This table contains 13 crystals that contain oxygen. Their band gaps were computed in VASP with RPBE. The crystal structures had been relaxed with PBE before these calculations were made. It should be kept in mind that the mean atomic mass is given by the formula alone.

```json
[
  {"crystal": "MnGeO3", "structure": "R3c", "mean atomic mass (u)": 35.11, "band gap (eV)": 0.000},
  {"crystal": "BaZr2PbO6", "structure": "Pmm2", "mean atomic mass (u)": 62.30, "band gap (eV)": 3.373},
  {"crystal": "Ba2SrTi3O9", "structure": "Cmmm", "mean atomic mass (u)": 43.32, "band gap (eV)": 1.780},
  {"crystal": "ZnO", "structure": "zinc blende", "mean atomic mass (u)": 40.69, "band gap (eV)": 0.713},
  {"crystal": "AlInO3", "structure": "R3m", "mean atomic mass (u)": 37.96, "band gap (eV)": 0.000},
  {"crystal": "TiO2", "structure": "Pnma", "mean atomic mass (u)": 26.62, "band gap (eV)": 2.988},
  {"crystal": "KLiNb2O6", "structure": "R3", "mean atomic mass (u)": 32.78, "band gap (eV)": 2.694},
  {"crystal": "WO3", "structure": "ReO3 type", "mean atomic mass (u)": 57.96, "band gap (eV)": 0.527},
  {"crystal": "Cd4SiGeSn2O12", "structure": "R-3", "mean atomic mass (u)": 48.99, "band gap (eV)": 0.955},
  {"crystal": "TaAgO3", "structure": "C2/c", "mean atomic mass (u)": 67.36, "band gap (eV)": 2.208},
  {"crystal": "Sr2NbSnO6", "structure": "P4/mmm", "mean atomic mass (u)": 48.29, "band gap (eV)": 0.000},
  {"crystal": "ZrHf3O8", "structure": "C2/c", "mean atomic mass (u)": 62.89, "band gap (eV)": 4.458},
  {"crystal": "YAlO3", "structure": "R-3c", "mean atomic mass (u)": 32.78, "band gap (eV)": 5.095}
]
```

In this set, the band gap and the mean atomic mass appear to be unrelated.